Minimum direct gap and density across a set of crystals of two elements

Here we collect 11 crystals of two elements and list their minimum direct gap and density. All values were calculated with r2SCAN+D3(BJ), using VASP 6.6.1.

| crystal | structure | minimum direct gap (eV) | density (g/cm³) |
|---|---|---|---|
| SiBr3 | C2/m | 4.579 | 3.315 |
| H2O | C222_1 | 6.142 | 1.195 |
| InTe | R-3m | 0.682 | 5.580 |
| Cu3N | ReO3 type | 0.806 | 6.310 |
| AgCl | P6_3/mmc | 1.771 | 4.816 |
| Se5S | P1 | 1.498 | 4.417 |
| AuCl3 | P2_1/c | 1.489 | 4.858 |
| BeBr2 | Ibam | 6.124 | 3.539 |
| BiP5 | Cm | 0.604 | 4.670 |
| CF4 | C2/c | 10.556 | 2.454 |
| Cs2S | rutile | 1.459 | 3.054 |

The density runs from 1.195 g/cm³ for H2O up to 6.310 g/cm³ for Cu3N. Here minimum direct gap and density tend to go in opposite directions: where the minimum direct gap is larger, the density is mostly lower. AgCl and Cs2S run against this: AgCl has the larger minimum direct gap (1.771 eV against 1.459 eV), yet its density is higher (4.816 g/cm³ against 3.054 g/cm³). With 6.142 eV and 6.124 eV, H2O and BeBr2 are almost equal in minimum direct gap, yet the density is 1.195 g/cm³ for H2O and 3.539 g/cm³ for BeBr2.